Calculated values (LDA, SIESTA) of the mean nearest-neighbour distance, formation energy and band gap for 9 crystals that contain scandium follow. The mean atomic mass is not a calculated result. It follows from the formula.

<table>
<tr><th>crystal</th><th>structure</th><th>mean nearest-neighbour distance (Å)</th><th>formation energy (eV/atom)</th><th>mean atomic mass (u)</th><th>band gap (eV)</th></tr>
<tr><td>Sc3NiC4</td><td>Immm</td><td>1.8573</td><td>-0.57</td><td>30.20</td><td>0.0</td></tr>
<tr><td>Na3Sc3Ga2N6</td><td>P-6</td><td>2.0078</td><td>-1.00</td><td>30.52</td><td>0.0</td></tr>
<tr><td>Y3Sc3AlN7</td><td>R3m</td><td>2.2535</td><td>-2.26</td><td>37.62</td><td>0.0</td></tr>
<tr><td>YSc3In2N6</td><td>C2/m</td><td>2.2499</td><td>-1.66</td><td>44.79</td><td>0.6</td></tr>
<tr><td>YSc3In2P2N4</td><td>C2/m</td><td>2.2742</td><td>-1.24</td><td>47.62</td><td>0.0</td></tr>
<tr><td>Mg2Sc2Te2S3</td><td>P-3m1</td><td>2.5261</td><td>-1.32</td><td>54.43</td><td>1.5</td></tr>
<tr><td>BaSrScTaO6</td><td>F-43m</td><td>2.1541</td><td>-3.73</td><td>54.69</td><td>3.0</td></tr>
<tr><td>ScRu</td><td>CsCl type</td><td>2.7209</td><td>-0.56</td><td>73.01</td><td>0.0</td></tr>
<tr><td>ScAu2</td><td>I4/mmm</td><td>2.8147</td><td>-0.86</td><td>146.30</td><td>0.0</td></tr>
</table>

Mean nearest-neighbour distance ranges from 1.8573 Å for Sc3NiC4 to 2.8147 Å for ScAu2. The tendency is clear but not strict: a larger mean nearest-neighbour distance usually means a higher mean atomic mass. An exception: Y3Sc3AlN7, with mean nearest-neighbour distance 2.2535 Å, has a mean atomic mass of 37.62 u, while BaSrScTaO6, with mean nearest-neighbour distance 2.1541 Å, has 54.69 u. So Y3Sc3AlN7 has the larger mean nearest-neighbour distance, but its mean atomic mass is lower.

Measured band gaps are usually larger than those calculated with LDA.